Below are 17 crystals of four elements with their formation energy, mean nearest-neighbour distance and density, calculated with PBE using GPAW 26.7.0. No calculation was needed for the mean atomic mass. It is fixed by each formula.

\begin{tabular}{lrrrrr}
\hline
crystal & structure & formation energy (eV/atom) & mean atomic mass (u) & mean nearest-neighbour distance (Å) & density (g/cm³) \\
\hline
Mn2In8CuAg & P422 & 0.05 & 100.0 & 2.82 & 7.80 \\
Si5Ge2SnC4 & Pmm2 & 0.32 & 37.7 & 2.07 & 4.29 \\
Ba3SrBiSb & Pmmm & -0.83 & 138.4 & 3.59 & 5.23 \\
GeSnPbC & Pmm2 & 0.78 & 102.6 & 2.39 & 7.05 \\
InCuAgPd & F-43m & -0.17 & 98.2 & 2.78 & 9.84 \\
TiTaNb2O8 & Pm & -2.68 & 45.2 & 1.99 & 6.41 \\
BaAlGeH & P3m1 & -0.52 & 59.5 & 2.17 & 4.53 \\
HfTaV2Si4 & Pmmm & -0.27 & 71.7 & 2.58 & 7.93 \\
Y4AlPd4Bi & P4/m & -0.87 & 101.7 & 2.85 & 7.57 \\
Mg2GaCuS4 & I-42m & -0.99 & 38.8 & 2.37 & 3.03 \\
InCuPtSn & F-43m & 0.09 & 123.0 & 2.91 & 10.72 \\
Al3Ga2SbAs4 & R3m & -0.34 & 64.2 & 2.51 & 4.26 \\
Y2GaIn2As & Amm2 & -0.63 & 92.0 & 2.97 & 6.51 \\
CdPbTeS & Pmmn & -0.40 & 119.8 & 2.89 & 7.20 \\
Al2In2Bi3P & Pmm2 & -0.04 & 117.7 & 2.65 & 5.99 \\
SrGaSiH & P3m1 & -0.40 & 46.6 & 2.14 & 4.04 \\
HgSnTeSe & P4/mmm & -0.22 & 131.5 & 3.00 & 7.69 \\
\hline
\end{tabular}

The mean nearest-neighbour distance is largest for Ba3SrBiSb (3.59 Å) and smallest for TiTaNb2O8 (1.99 Å). There is a clear tendency here. Where the mean nearest-neighbour distance is larger, the mean atomic mass is usually higher too. Y2GaIn2As and Al2In2Bi3P are an exception. Y2GaIn2As has a larger mean nearest-neighbour distance than Al2In2Bi3P (2.97 Å and 2.65 Å), but a lower mean atomic mass (92.0 u and 117.7 u).